All values below come from PBEsol calculations in SIESTA 5.4.2 and give the Fermi velocity and volume per atom of 16 crystals that contain lead.

| crystal | mean Fermi velocity (×10⁵ m/s) | volume per atom (Å³) |
|---|---|---|
| Li3Pb (Fm-3m) | 8.558 | 18.31 |
| Au3Pb (Fm-3m) | 10.783 | 19.90 |
| Sc2ZnPb (P4/mmm) | 3.242 | 20.65 |
| TiSnPbC (P3m1) | 2.758 | 21.03 |
| TaSnPbC (P3m1) | 4.202 | 21.15 |
| PbC (R-3m) | 7.958 | 21.21 |
| MnPb (CsCl type) | 3.976 | 21.21 |
| Li2CdPb (P-6m2) | 9.089 | 21.51 |
| LiPb (CsCl type) | 14.293 | 21.89 |
| GeSnPbC (P3m1) | 6.911 | 22.66 |
| ZnPbSeS (P4/mmm) | 7.122 | 22.78 |
| HfPb (CsCl type) | 3.328 | 22.93 |
| ZrPb (CsCl type) | 3.180 | 23.48 |
| LaPbP (P-6m2) | 6.071 | 26.58 |
| TlPb (R-3m) | 11.840 | 29.89 |
| BaPbP (P-6m2) | 6.074 | 31.24 |

The highest Fermi velocity belongs to LiPb (14.293 ×10⁵ m/s), the lowest to TiSnPbC (2.758 ×10⁵ m/s). Sorted by volume per atom, the crystals show no clear pattern in Fermi velocity. The mean Fermi velocity is 10.647 ×10⁵ m/s for the 3 crystals that contain lithium and 5.957 ×10⁵ m/s for all others. The Fermi velocity of TaSnPbC, 4.202 ×10⁵ m/s, differs clearly from that of Li2CdPb, 9.089 ×10⁵ m/s, although their volumes per atom are close (21.15 Å³ and 21.51 Å³).